Calculated values (PBEsol, Quantum ESPRESSO) of the mean nearest-neighbour distance and formation energy for 11 crystals that contain selenium follow. Unlike the other columns, the mean atomic mass needs no calculation beyond the formula.

```
crystal,structure,mean nearest-neighbour distance (Å),formation energy (eV/atom),mean atomic mass (u)
HgPbSe2,P-4m2,2.740,-0.19,141
Zr2Pb3Se7,I4/mmm,2.708,-0.67,113
TaCuAg2Se4,P-42m,2.456,-0.42,97
GeSnSe2,Cm,2.758,-0.34,87
Cd6TeSeS4,P3m1,2.558,-0.55,84
Ge6Te2Se3S,Cm,2.655,-0.19,80
Zn2SeS,Pmc2_1,2.349,-0.73,60
Zn2SeS,R-3m,2.549,-0.47,60
NbGaSe2O2,Cmmm,2.199,-1.20,59
Mg4Te2SeS,Amm2,2.579,-1.03,58
LiCoSeO,R3m,2.077,-0.97,40
```

On the whole, sorting by mean nearest-neighbour distance also sorts by mean atomic mass, with some departures. Ge6Te2Se3S goes against this: its mean nearest-neighbour distance is larger than that of TaCuAg2Se4 (2.655 Å against 2.456 Å), yet its mean atomic mass is lower (80 u against 97 u). HgPbSe2 (mean nearest-neighbour distance 2.740 Å) and GeSnSe2 (mean nearest-neighbour distance 2.758 Å) are close in mean nearest-neighbour distance but differ clearly in mean atomic mass, 141 u against 87 u.